The maximum gap near the Fermi level and substitution energy reported here for 8 point defects in crystals that contain potassium are calculated values. They were obtained with CP2K, using PBEsol.

| crystal | crystal structure | defect | max. gap near the Fermi level (eV) | substitution energy (eV) |
|---|---|---|---|---|
| CsKH2F4 | I422 | Ca-doped, cell of 32 atoms | 6.04 | 0.8 |
| K3NaS2O8 | P-3m1 | Cs-doped, cell of 42 atoms | 5.33 | 0.5 |
| KNbO3 | R3m | Ta-doped, cell of 45 atoms | 2.08 | −1.2 |
| KLiTe | P4/nmm | Cd-doped, +1.5% biaxial strain in the (001) plane, cell of 24 atoms | 1.55 | 2.2 |
| KTaO3 | cubic perovskite | N-doped, cell of 40 atoms | 1.34 | 5.3 |
| KLuS2 | C2/m | Bi-doped, −1.5% biaxial strain in the (10-10) plane, cell of 36 atoms | 0.83 | 4.9 |
| K3Au3Sb2 | R-3m | Na-doped, cell of 32 atoms | 0.77 | 0.3 |
| KSb | P2_1/c | Rb-doped, cell of 32 atoms | 0.60 | 0.1 |

Of the crystals listed, N-doped KTaO3 has the highest substitution energy (5.3 eV) and Ta-doped KNbO3 the lowest substitution energy (−1.2 eV). The maximum gap near the Fermi level does not follow the substitution energy in any clear way for these crystals. The defects considered carry no charge, and the pure elements were taken as the reservoirs for exchanged atoms.